**Films with (0001) faces that contain oxygen: band gap, surface energy and mean nearest-neighbour distance**

For 11 films with (0001) faces that contain oxygen, PBEsol calculations in the unnamed code yield the band gap, surface energy and mean nearest-neighbour distance shown in the table.

```
crystal	crystal structure	film	band gap (eV)	surface energy (J/m²)	mean nearest-neighbour distance (Å)
InCu3O2(0001)	R-3m	16.2 Å	0.00	0.158	1.9220
V2O3(0001)	R-3c	9.5 Å	0.00	1.893	1.8746
TiNiO3(0001)	R-3	4.5 Å	0.00	1.950	1.8118
Ti2O3(0001)	R-3c	4.6 Å	0.00	1.296	1.8647
TiFeO3(0001)	R-3	9.2 Å	0.00	0.889	1.8912
MgNiO3(0001)	R-3	13.5 Å	0.68	0.852	1.8814
In2O3(0001)	R-3c	14.5 Å	1.24	1.206	2.0945
GaInO3(0001)	R-3	4.7 Å	1.36	1.271	1.9922
SnO2(0001)	P3_121	12.5 Å	1.54	0.352	1.9590
Gd2O3(0001)	P-3m1	11.7 Å	2.97	0.870	2.2977
LaOF(0001)	R-3m	13.4 Å	4.01	0.896	2.4342
```

Crystals that contain titanium, 3 in all, average 0.00 eV in band gap, against 1.48 eV for the remainder. Crystals with a larger mean nearest-neighbour distance mostly have a larger band gap as well. One exception is InCu3O2(0001) compared with MgNiO3(0001). Its mean nearest-neighbour distance is larger (1.9220 Å against 1.8814 Å), while its band gap is smaller (0.00 eV against 0.68 eV). We see a further exception in In2O3(0001) versus SnO2(0001). The mean nearest-neighbour distance of In2O3(0001) is larger (2.0945 Å against 1.9590 Å for SnO2(0001)), and still the band gap of In2O3(0001) is smaller, at 1.24 eV against 1.54 eV.